Calculations with VASP at the PBEsol level have now been completed for 15 crystals that contain lanthanum, and the table gives their Young's modulus, Grüneisen parameter and bulk modulus.

| crystal | structure | Young's modulus (GPa) | Grüneisen parameter at 300 K | bulk modulus (GPa) |
|---|---|---|---|---|
| LaNbO4 | C2/c | 144.11 | 1.71 | 129.21 |
| La4SeSO4 | C2/m | 133.82 | 1.57 | 104.23 |
| La4Te3S | Pm-3m | 72.90 | 2.09 | 66.88 |
| La4SbAs3 | Pm-3m | 96.69 | 1.54 | 66.89 |
| LaOs2Si2 | I4/mmm | 212.25 | 1.41 | 152.16 |
| LaIn3 | Cu3Au type | 83.09 | 1.88 | 58.58 |
| LaRh3B | Pm-3m | 191.18 | 1.83 | 186.45 |
| RbLaS2 | R-3m | 58.26 | 1.34 | 40.69 |
| LaGa2 | P6/mmm | 135.30 | 1.47 | 73.95 |
| LaScAs2 | P4/mmm | 113.42 | 1.87 | 75.87 |
| LaSc3As4 | Pm-3m | 122.41 | 1.61 | 81.25 |
| LaPt2 | cubic Laves | 189.76 | 2.42 | 165.74 |
| LaRu2As2 | I4/mmm | 158.46 | 2.29 | 116.01 |
| LaY | P4/mmm | 51.63 | 0.69 | 33.83 |
| La2SbP | P4/mmm | 93.84 | 1.69 | 65.49 |

The highest bulk modulus in the table belongs to LaRh3B, at 186.45 GPa, and the lowest to LaY, at 33.83 GPa. With some exceptions, the crystals whose Young's modulus is higher also show a higher bulk modulus. The trend does not hold for LaGa2 and LaSc3As4. Although LaGa2 has the higher Young's modulus (135.30 GPa against 122.41 GPa), its bulk modulus is lower: 73.95 GPa against 81.25 GPa.